# Surface energy, minimum direct gap, electron affinity and ionisation energy of films with (100) faces

Below are surface energy, minimum direct gap, electron affinity and ionisation energy for 10 films with (100) faces. The values come from r2SCAN calculations run in VASP.

```json
[
  {"crystal": "AlInTl2Se4(100)", "crystal structure": "I-42m", "film": "8.0 Å", "surface energy (J/m²)": 0.2, "minimum direct gap (eV)": 1.5, "electron affinity (eV)": 4.765, "ionisation energy (eV)": 6.144},
  {"crystal": "KHF2(100)", "crystal structure": "I4/mcm", "film": "5.5 Å", "surface energy (J/m²)": 0.3, "minimum direct gap (eV)": 7.9, "electron affinity (eV)": 0.962, "ionisation energy (eV)": 8.893},
  {"crystal": "In3Sb2As(100)", "crystal structure": "I-4m2", "film": "6.8 Å", "surface energy (J/m²)": 0.5, "minimum direct gap (eV)": 0.8, "electron affinity (eV)": 4.376, "ionisation energy (eV)": 4.819},
  {"crystal": "In3AsP2(100)", "crystal structure": "Imm2", "film": "4.2 Å", "surface energy (J/m²)": 0.5, "minimum direct gap (eV)": 2.1, "electron affinity (eV)": 3.500, "ionisation energy (eV)": 5.511},
  {"crystal": "Sc2O3(100)", "crystal structure": "C2/m", "film": "22.5 Å", "surface energy (J/m²)": 1.2, "minimum direct gap (eV)": 4.3, "electron affinity (eV)": 2.512, "ionisation energy (eV)": 6.817},
  {"crystal": "Ga2In3P5(100)", "crystal structure": "C2", "film": "18.0 Å", "surface energy (J/m²)": 1.2, "minimum direct gap (eV)": 1.5, "electron affinity (eV)": 3.327, "ionisation energy (eV)": 4.776},
  {"crystal": "SnSiO4(100)", "crystal structure": "Pmn2_1", "film": "8.9 Å", "surface energy (J/m²)": 1.4, "minimum direct gap (eV)": 1.0, "electron affinity (eV)": 5.606, "ionisation energy (eV)": 6.631},
  {"crystal": "SnO2(100)", "crystal structure": "rutile", "film": "9.7 Å", "surface energy (J/m²)": 1.5, "minimum direct gap (eV)": 2.2, "electron affinity (eV)": 6.284, "ionisation energy (eV)": 8.443},
  {"crystal": "GaB2N3(100)", "crystal structure": "Imm2", "film": "5.4 Å", "surface energy (J/m²)": 1.7, "minimum direct gap (eV)": 3.0, "electron affinity (eV)": 3.293, "ionisation energy (eV)": 6.034},
  {"crystal": "AlGa2N3(100)", "crystal structure": "Cmc2_1", "film": "14.2 Å", "surface energy (J/m²)": 2.0, "minimum direct gap (eV)": 2.8, "electron affinity (eV)": 3.377, "ionisation energy (eV)": 6.149}
]
```

In this table, surface energy and minimum direct gap show no clear relation. Averaged over the 3 crystals that contain gallium, the surface energy comes to 1.6 J/m². Over the others it comes to 0.8 J/m².